**Table of elastic constant C11, mean nearest-neighbour distance and shear modulus for crystals with the cubic Laves structure**

The following 6 crystals with the cubic Laves structure were calculated with PBEsol in SIESTA, and the table gives their elastic constant C11, mean nearest-neighbour distance and shear modulus.

| crystal | C11 (GPa) | mean nearest-neighbour distance (Å) | shear modulus (GPa) |
|---|---|---|---|
| TaZn2 | 339 | 2.612 | 118.78 |
| HfW2 | 360 | 2.823 | 100.40 |
| HfNi2 | 331 | 2.546 | 102.77 |
| HfMo2 | 302 | 2.806 | 72.31 |
| KPb2 | 31 | 3.532 | 6.49 |
| HfV2 | 159 | 2.707 | 5.55 |

Crystals with a higher elastic constant C11 tend to have a higher shear modulus as well, though not in every case. A counterexample is HfW2 against TaZn2: its elastic constant C11 is higher (360 GPa against 339 GPa), but its shear modulus of 100.40 GPa is lower than the 118.78 GPa of TaZn2. Of the crystals listed, TaZn2 has the highest shear modulus, at 118.78 GPa, and HfV2 the lowest, at 5.55 GPa.